Here I have collected band gap, electron affinity and ionisation energy for 9 films with (001) faces. All values were calculated with HSE06@PBE, using GPAW. Structural relaxation was done beforehand with PBEsol.

| crystal | crystal structure | film | band gap (eV) | electron affinity (eV) | ionisation energy (eV) |
|---|---|---|---|---|---|
| Hg2P3Cl(001) | C2/c | 11.2 Å | 0.6 | 4.9 | 5.4 |
| PbSe(001) | rock salt | 9.2 Å | 1.1 | 3.6 | 4.6 |
| GaN(001) | rock salt | 12.7 Å | 1.2 | 4.2 | 5.4 |
| Si(001) | C2/m | 17.3 Å, H-capped | 1.4 | 3.8 | 5.2 |
| SnS2(001) | Fd-3m | 7.8 Å | 1.9 | 4.6 | 6.6 |
| SrO(001) | rock salt | 7.7 Å | 3.8 | 1.1 | 4.9 |
| LiAlO2(001) | P4_12_12 | 9.4 Å | 5.5 | 2.1 | 7.7 |
| ZnF2(001) | – | 8 Å, Zn at the surface | 6.0 | 3.6 | 9.5 |
| Na2SO4(001) | Fddd | 6.2 Å | 6.5 | 1.9 | 8.4 |

The largest band gap in the table belongs to Na2SO4(001) (6.5 eV), the smallest to Hg2P3Cl(001) (0.6 eV). On the whole, the band gap rises with the ionisation energy: where the ionisation energy is higher, the band gap is mostly larger too. For Hg2P3Cl(001) and SrO(001) the order is different: Hg2P3Cl(001) has the higher ionisation energy (5.4 eV versus 4.9 eV), while its band gap (0.6 eV) is smaller than that of SrO(001) (3.8 eV).